For 8 point defects in crystals that contain selenium, the density of states near the Fermi level and defect formation energy were calculated with rVV10 using VASP. The results are given in the table.

```
crystal      crystal structure                                             defect  DOS within 0.4 eV of the Fermi level (states/eV per atom)  defect formation energy (eV)
Hf3TaTeSe7                P3m1         Se vacancy (site 5 of 7), cell of 35 atoms                                                        0.4                          3.58
P8TeSe3                   P3m1         Se vacancy (site 1 of 3), cell of 47 atoms                                                        0.3                          0.19
Sc2GeTe2Se2                R3m        Te vacancy (next to 3 Ge), cell of 27 atoms                                                        0.3                          1.82
PtMo3Se8                  Pmm2         Se vacancy (site 1 of 4), cell of 23 atoms                                                        0.3                          1.24
Pt5Se8S2                    Cm  Pt-on-Se antisite (site 8 of 8), cell of 30 atoms                                                        0.2                          0.93
NbWSe4                   P-6m2  W-on-Se antisite (next to 3 Nb), cell of 24 atoms                                                        0.2                          4.19
PdSe2                     Pa-3                Se-on-Pd antisite, cell of 24 atoms                                                        0.6                          1.14
PdPtSe4                   P2/m                   H interstitial, cell of 25 atoms                                                        0.4                          0.75
```

The defect formation energy and the density of states near the Fermi level show no systematic relation here.